Crystals of two elements compared by densities of states near the Fermi level

For this exercise we calculated the densities of states near the Fermi level of 16 crystals of two elements with LDA, using Quantum ESPRESSO 7.5, and collected the results in the table. Before the calculations, all structures were relaxed with a different method, PBEsol. The mean atomic mass in the table is not a result of the calculations. It follows from the formula alone.

| crystal | structure | mean atomic mass (u) | DOS within 0.2 eV of the Fermi level (states/eV per atom) |
|---|---|---|---|
| CaGe2 | I4/mmm | 61.8 | 0.435 |
| Co2Ru | C2/m | 73.0 | 1.214 |
| MoB2 | P6_3/mmc | 39.2 | 0.215 |
| Si4C | I-4m2 | 24.9 | 0.104 |
| NiSi | Pnma | 43.4 | 0.239 |
| ReB2 | P6_3/mmc | 69.3 | 0.213 |
| FeNi | R-3m | 57.3 | 0.931 |
| TiSi2 | Fddd | 34.7 | 0.366 |
| Ti3Ta2 | P3m1 | 101.1 | 1.429 |
| CoAs | Pnma | 66.9 | 0.630 |
| Al6Co | I4/mmm | 31.5 | 0.432 |
| Hf8Cr | I4/mmm | 164.4 | 1.489 |
| CoRu7 | P4/mmm | 95.8 | 1.118 |
| RbC8 | P6/mmm | 20.2 | 0.240 |
| Co3As | Pm-3n | 62.9 | 1.547 |
| AlB2 | P6/mmm | 16.2 | 0.125 |

The density of states near the Fermi level is highest for Co3As, at 1.547 states/eV per atom, and lowest for Si4C, at 0.104 states/eV per atom. In most cases, the crystal with the higher mean atomic mass also has the higher density of states near the Fermi level. ReB2 and Al6Co go against this. The mean atomic mass is higher for ReB2 (69.3 u) than for Al6Co (31.5 u), whereas the density of states near the Fermi level of ReB2, 0.213 states/eV per atom, is lower than that of Al6Co, 0.432 states/eV per atom. The 3 crystals that contain boron have a mean density of states near the Fermi level of 0.184 states/eV per atom, the others one of 0.783 states/eV per atom. Although CaGe2 and Co3As agree closely in mean atomic mass (61.8 u and 62.9 u), the density of states near the Fermi level of CaGe2 is 0.435 states/eV per atom and that of Co3As is 1.547 states/eV per atom.